This table holds calculated volume per atom and formation energy for 12 crystals of space group Immm that contain oxygen. The calculations used PBE+U and were run in VASP. Unlike the other columns, the mean atomic mass follows directly from the formula.

| crystal | mean atomic mass (u) | volume per atom (Å³) | formation energy (eV/atom) |
|---|---|---|---|
| Ba3Mn2O5 | 60.2 | 17.53 | −2.457 |
| Sr3Mn2O5 | 45.3 | 15.35 | −2.538 |
| SrEu3Ta4O14 | 67.8 | 14.11 | −3.476 |
| SrCa2Fe2O5 | 35.9 | 13.77 | −2.509 |
| Ca3Mn2O5 | 31.0 | 13.22 | −2.604 |
| Sr2CrCu2O5 | 43.4 | 13.09 | −1.964 |
| BaCaV2O7 | 35.6 | 12.83 | −2.787 |
| Sr2Ni3O5 | 43.1 | 12.61 | −1.837 |
| Mn2ZnO3 | 37.2 | 10.99 | −1.857 |
| Mn3Fe4PbO12 | 39.4 | 10.83 | −1.725 |
| Mg2CoO3 | 25.9 | 9.63 | −2.456 |
| LuCo7O12 | 39.0 | 9.10 | −1.588 |

The formation energy and the volume per atom tend to move in opposite directions in this table. Compare Ba3Mn2O5 with BaCaV2O7. The formation energy is −2.457 eV/atom for Ba3Mn2O5 and −2.787 eV/atom for BaCaV2O7. The volume per atom is 17.53 Å³ for Ba3Mn2O5 and 12.83 Å³ for BaCaV2O7, so Ba3Mn2O5 has the larger volume per atom despite its higher formation energy. Ba3Mn2O5 and Mg2CoO3 have nearly the same formation energy, −2.457 eV/atom and −2.456 eV/atom. Their volumes per atom differ clearly: 17.53 Å³ against 9.63 Å³. The volume per atom grows at each step down the group in the series Ca3Mn2O5 13.22 Å³, Sr3Mn2O5 15.35 Å³, Ba3Mn2O5 17.53 Å³. The largest volume per atom is found for Ba3Mn2O5, with 17.53 Å³. The smallest is found for LuCo7O12, with 9.10 Å³.